Results for crystals of space group R3m: maximum zone-centre phonon frequency without LO shift and mean nearest-neighbour distance

This table holds calculated maximum zone-centre phonon frequency without LO shift and mean nearest-neighbour distance for 13 crystals of space group R3m, obtained with SevenNet-0 in SevenNet.

```
crystal      max. phonon at Γ, no LO shift (cm⁻¹)  mean nearest-neighbour distance (Å)
Si3SnC4                                     865.6                               1.8260
TiSiC2                                      701.3                               1.9389
MgGaInO4                                    612.8                               2.0089
LiZn5O3F5                                   605.6                               2.0127
LaTa3Pb3O12                                 848.2                               2.0811
Hf6GeSnC6                                   588.5                               2.1998
Si3Sn2Pb2C3                                 761.7                               2.3051
AlGa4As4N                                   550.2                               2.3235
Si9Ge                                       411.1                               2.3685
Co3Ni3Pd                                    289.0                               2.4743
AlAuAsI                                     303.3                               2.5480
ZrSn3TeS7                                   297.2                               2.6148
KNbSe3                                      263.6                               2.6744
```

Where the maximum zone-centre phonon frequency without LO shift was higher, the mean nearest-neighbour distance was usually smaller. A counterexample was Si3Sn2Pb2C3 compared with LiZn5O3F5. Its maximum zone-centre phonon frequency without LO shift of 761.7 cm⁻¹ exceeded the 605.6 cm⁻¹ of LiZn5O3F5, but its mean nearest-neighbour distance of 2.3051 Å was larger than the 2.0127 Å of LiZn5O3F5. For the crystals that contain carbon, 4 in all, the mean maximum zone-centre phonon frequency without LO shift came to 729.3 cm⁻¹. The others averaged 464.6 cm⁻¹. Of all entries, the maximum zone-centre phonon frequency without LO shift was highest for Si3SnC4 (865.6 cm⁻¹) and lowest for KNbSe3 (263.6 cm⁻¹).